### Electron affinity, ionisation energy and band gap in a set of films with (100) faces

The electron affinity, ionisation energy and band gap shown below were not measured but calculated, with PBEsol in VASP, for 11 films with (100) faces.

| crystal | crystal structure | film | electron affinity (eV) | ionisation energy (eV) | band gap (eV) |
|---|---|---|---|---|---|
| AlGa2As3(100) | Imm2 | 10.1 Å | 4.386 | 5.1 | 0.688 |
| AlIn4As3P2(100) | C2 | 14.0 Å | 3.542 | 4.4 | 0.892 |
| LiGaS2(100) | Pmn2_1 | 17.1 Å | 3.925 | 6.0 | 2.064 |
| Al2GaSb3(100) | Imm2 | 8.7 Å | 4.161 | 4.8 | 0.609 |
| YCrO3(100) | Pnma | 5.5 Å | 3.390 | 3.8 | 0.432 |
| Al2Ga2P3Cl3(100) | C2 | 10.2 Å | 4.211 | 5.5 | 1.303 |
| BaZnAsF(100) | P4/nmm | 4.2 Å | 2.881 | 3.9 | 1.055 |
| MgGeN2(100) | Pna2_1 | 8.2 Å | 3.537 | 4.9 | 1.376 |
| AlGa2P3(100) | Imm2 | 5.8 Å | 5.150 | 5.5 | 0.353 |
| Ag5Br2Cl3(100) | Immm | 5.9 Å | 4.846 | 5.4 | 0.537 |
| Ga3As2P(100) | Pmn2_1 | 5.9 Å | 4.935 | 5.1 | 0.203 |

Reading down the column, we find that the ionisation energy is highest for LiGaS2(100), at 6.0 eV, and lowest for YCrO3(100), at 3.8 eV. There is a clear trend between the ionisation energy and the electron affinity. On the whole, the crystals with a higher ionisation energy also show a larger electron affinity. The comparison of LiGaS2(100) with Ga3As2P(100) goes against the trend. Although LiGaS2(100) has the higher ionisation energy of the two, 6.0 eV rather than 5.1 eV, its electron affinity is smaller: 3.925 eV against 4.935 eV. It can also help to split the table into groups. The 6 crystals that contain gallium have a mean ionisation energy of 5.3 eV, while the rest have a mean of 4.5 eV.